## Crystals that contain indium: volume per atom and density

Below are the volume per atom and density of 9 crystals that contain indium, each calculated with rVV10 using the unnamed code.

\begin{tabular}{lrr}
\hline
crystal & volume per atom (Å³) & density (g/cm³) \\
\hline
MgIn2O4 (spinel) & 13.313 & 5.665 \\
GaInS3 (Cmc2\_1) & 23.115 & 4.033 \\
InGeSbS4 (R3m) & 23.517 & 4.413 \\
InS (R-3m) & 27.454 & 4.442 \\
InAuS (Pma2) & 27.603 & 6.895 \\
InBiSe3 (R3m) & 28.200 & 6.604 \\
In2TeSe (P1) & 30.973 & 5.847 \\
InBiTe2Se (R3m) & 32.303 & 6.765 \\
InBiTe3 (R3m) & 34.387 & 6.824 \\
\hline
\end{tabular}

Where the volume per atom is larger, the density is usually higher too. I note an exception in InGeSbS4 and MgIn2O4. The volume per atom is 23.517 Å³ for InGeSbS4 and 13.313 Å³ for MgIn2O4, and the density is 4.413 g/cm³ and 5.665 g/cm³, so the density of InGeSbS4 is lower. Likewise, In2TeSe and InAuS do not follow the pattern. The larger volume per atom belongs to In2TeSe (30.973 Å³ vs. 27.603 Å³ for InAuS), while the density of In2TeSe, 5.847 g/cm³, is lower than that of InAuS, 6.895 g/cm³. Density equals the mean atomic mass divided by the volume per atom. With mass in u and volume in Å³, multiplying by 1.6605 gives g/cm³. For the 3 entries that contain tellurium, the mean volume per atom comes to 32.554 Å³. For the others it is 23.867 Å³. Of all entries, InBiTe3 shows the largest volume per atom, 34.387 Å³. At the other end is MgIn2O4, with 13.313 Å³.